Point defects in crystals that contain arsenic and their calculated maximum shift of a host atom and defect formation energy

Listed below are maximum shift of a host atom and defect formation energy for 11 point defects in crystals that contain arsenic. None of the values is measured, since all come from r2SCAN calculations in VASP 6.6.1.

```
crystal      crystal structure                                             defect  max. shift of a host atom (Å)  defect formation energy (eV)
CaPd2As2                I4/mmm                As-on-Pd antisite, cell of 25 atoms                            0.3                           2.2
Ca3AsCl3                 Pm-3m                  Cl interstitial, cell of 29 atoms                            0.8                          −0.4
In3SbAs2                    Cm         In vacancy (site 1 of 6), cell of 23 atoms                            2.2                           2.7
Al3GaSb3As                 R3m                       Ga vacancy, cell of 31 atoms                            0.2                           2.9
Al5InSb3As3               P3m1  Al-on-Sb antisite (site 3 of 3), cell of 36 atoms                            0.1                           2.7
AlGa2As3                  Imm2                Al-on-Ga antisite, cell of 30 atoms                            0.0                          −0.3
Sr3AsBr3                 Pm-3m                  Br interstitial, cell of 29 atoms                            1.6                          −0.9
MgBe2As2                 P-3m1                Be-on-Mg antisite, cell of 45 atoms                            0.1                           1.9
Ag3AsS4                  P-43m                 As-on-S antisite, cell of 32 atoms                            0.1                           1.3
AlAs               zinc blende                  Li interstitial, cell of 55 atoms                            0.1                           0.4
CdGeAs2                  I-42d                       Cd vacancy, cell of 31 atoms                            0.3                           2.4
```

Knowing the maximum shift of a host atom of a crystal in this table says little about its defect formation energy. The Ga vacancy in Al3GaSb3As shows the highest defect formation energy in the table, with 2.9 eV. The Br interstitial in Sr3AsBr3 lies at the other end, with −0.9 eV.

The defect energies assume exchange of atoms with the pure elements. The defects themselves are neutral.